The following table gives calculated maximum atomic spin moment and maximum gap near the Fermi level for 10 point defects in crystals that contain oxygen. The calculations used PBE and were carried out with SIESTA. Structural relaxation was carried out separately, with r2SCAN, before the properties were computed.

| crystal | crystal structure | defect | max. spin moment of an atom (μB) | max. gap near the Fermi level (eV) |
|---|---|---|---|---|
| Na2LiRh3O6 | C2/m | Rh-on-Na antisite, cell of 36 atoms | 1.39 | 0.36 |
| ScInSi2O7 | C2 | Si vacancy, cell of 32 atoms | 1.03 | 2.78 |
| WO3 | Cmcm | H interstitial, cell of 33 atoms | 0.88 | 0.94 |
| Zr2HfTiO8 | I-42m | N-doped, cell of 24 atoms | 0.55 | 2.18 |
| Al4Bi2O9 | Pbam | Bi vacancy, cell of 29 atoms | 0.55 | 3.09 |
| Ga2CdO4 | spinel | Ga vacancy, cell of 27 atoms | 0.45 | 1.33 |
| ZrHf3O8 | Amm2 | Y-doped, cell of 24 atoms | 0.41 | 3.64 |
| LuAsO4 | I4_1/amd | Lu vacancy, cell of 47 atoms | 0.28 | 3.73 |
| Na6BrClO2 | Fm-3m | S-doped, cell of 40 atoms | 0.18 | 2.33 |
| NaCNO | R3m | Na vacancy, cell of 51 atoms | 0.08 | 4.77 |

Across the table, the maximum gap near the Fermi level mostly falls as the maximum atomic spin moment rises, though not in every case. One case that departs from this is the Si vacancy in ScInSi2O7, whose maximum atomic spin moment of 1.03 μB exceeds the 0.45 μB of the Ga vacancy in Ga2CdO4, while its maximum gap near the Fermi level of 2.78 eV is larger than the 1.33 eV of the Ga vacancy in Ga2CdO4. Of the crystals listed, the Na vacancy in NaCNO has the largest maximum gap near the Fermi level (4.77 eV) and the Rh-on-Na antisite in Na2LiRh3O6 the smallest (0.36 eV).